## Lattice parameter a and band gap of crystals of space group P4/mmm that contain fluorine

The table below lists the lattice parameter a and band gap of 11 crystals of space group P4/mmm that contain fluorine. All values were calculated with PBE in CP2K 2026.2.

| crystal | a (Å) | band gap (eV) |
|---|---|---|
| RbWAs2F | 4.9736 | 0.000 |
| InH2F | 3.8078 | 0.000 |
| NbSeF2 | 4.1221 | 0.000 |
| NbOF2 | 4.1277 | 0.000 |
| NbSF2 | 4.1204 | 0.000 |
| TlH2F | 3.8590 | 0.000 |
| CsWN2F | 4.0035 | 0.000 |
| NbTeF2 | 4.1241 | 0.000 |
| GaH2F | 3.4458 | 0.000 |
| AlH2F | 3.3944 | 2.056 |
| BaSrF4 | 4.3069 | 6.387 |

The largest lattice parameter a in the table is found for RbWAs2F (4.9736 Å), and the smallest lattice parameter a for AlH2F (3.3944 Å). The band gap does not follow the lattice parameter a in any clear way for the crystals listed here.